**Electron affinity and band gap for a set of films with (11-20) faces**

The table lists the electron affinity and band gap of 16 films with (11-20) faces, calculated with LDA in SIESTA. The calculations start from structures that had already been relaxed with PBE.

```
crystal            crystal structure                    film  electron affinity (eV)  band gap (eV)
BePdF6(11-20)                    R-3                   4.8 Å                    9.03           0.52
AlGaInP3(11-20)                 P3m1                   6.0 Å                    5.00           0.59
Ga5As4P(11-20)                   R3m                   6.0 Å                    4.90           0.36
AlGaIn2N4(11-20)                P3m1                   6.7 Å                    4.78           0.95
Ga2In3AsP4(11-20)                R3m                   6.2 Å                    4.74           0.58
InAlSb2(11-20)                   R3m                   6.8 Å                    4.65           0.22
CdHgS2(11-20)                   P3m1                   6.3 Å                    4.38           1.78
GePb3C2(11-20)                  P3m1                   4.0 Å                    4.33           0.44
Al2InSb2As(11-20)               P3m1                   8.7 Å                    4.05           0.91
AlGaInSb3(11-20)                P3m1                   9.0 Å                    4.00           0.77
GaAlN2(11-20)                   P3m1                   6.3 Å                    3.86           2.20
In4AsP2N(11-20)                  R3m                   4.1 Å                    3.84           1.57
Mg3Se2S(11-20)                  P3m1                   8.3 Å                    3.60           2.78
LiNbO3(11-20)                    R3c                   5.2 Å                    3.10           3.42
YAlO3(11-20)                       –  11 Å, O at the surface                    2.77           3.95
Sr2H3I(11-20)                  P-3m1                   4.2 Å                    1.33           3.18
```

There is a tendency for the band gap to be smaller where the electron affinity is larger. One counterexample is AlGaInP3(11-20), whose electron affinity of 5.00 eV is larger than that of InAlSb2(11-20) (4.65 eV), although its band gap, 0.59 eV, is larger than the 0.22 eV of InAlSb2(11-20). Of the crystals in the table, BePdF6(11-20) has the largest electron affinity at 9.03 eV, and Sr2H3I(11-20) has the smallest, at 1.33 eV.